Distance to the site's neighbours and change in volume per atom for a set of point defects in crystals that contain hydrogen

We calculated the distance to the site's neighbours and change in volume per atom of 12 point defects in crystals that contain hydrogen with PBEsol, using GPAW 26.7.0. The results are given in the table.

| crystal | crystal structure | defect | mean distance to neighbours (Å) | change in volume (%) |
|---|---|---|---|---|
| Ba2H3NO6 | P-62m | Y-doped, cell of 24 atoms | 2.59 | -9.94 |
| ScHF2 | P4/mmm | 25% O | 1.50 | -4.56 |
| NaH | rock salt | Li-doped, cell of 32 atoms | 2.25 | -2.48 |
| V2H | I4_1/amd | 12.5% Ni | 1.82 | -2.24 |
| CsKHCl | P4mm | S-doped, cell of 32 atoms | 3.14 | -1.08 |
| RbKH2 | P4/mmm | 5% O | 3.12 | -1.02 |
| SrH2 | fluorite | Ag-doped, cell of 48 atoms | 2.67 | -0.69 |
| MoH | P4_2/mmc | 6.25% F | 2.14 | 2.90 |
| Hf2HC | R-3m | P-doped, cell of 28 atoms | 2.44 | 3.44 |
| CuH | wurtzite | Pb-doped, cell of 36 atoms | 2.36 | 5.96 |
| CsKH2F4 | I422 | Ba-doped, cell of 32 atoms | 2.70 | 7.13 |
| ZnSiH2O4 | Pm | Sb-doped, cell of 32 atoms | 2.13 | 7.71 |

The distance to the site's neighbours ranges from 1.50 Å for ScHF2 with 25% O to 3.14 Å for S-doped CsKHCl. The distance to the site's neighbours and the change in volume per atom show no clear relation in this table. The distance to the site's neighbours of Ag-doped SrH2 (2.67 Å) is close to that of Ba-doped CsKH2F4 (2.70 Å). The change in volume per atom, however, is -0.69 % for Ag-doped SrH2 and 7.13 % for Ba-doped CsKH2F4. For the 3 crystals that contain potassium, the mean distance to the site's neighbours is 2.99 Å, against 2.21 Å for the rest.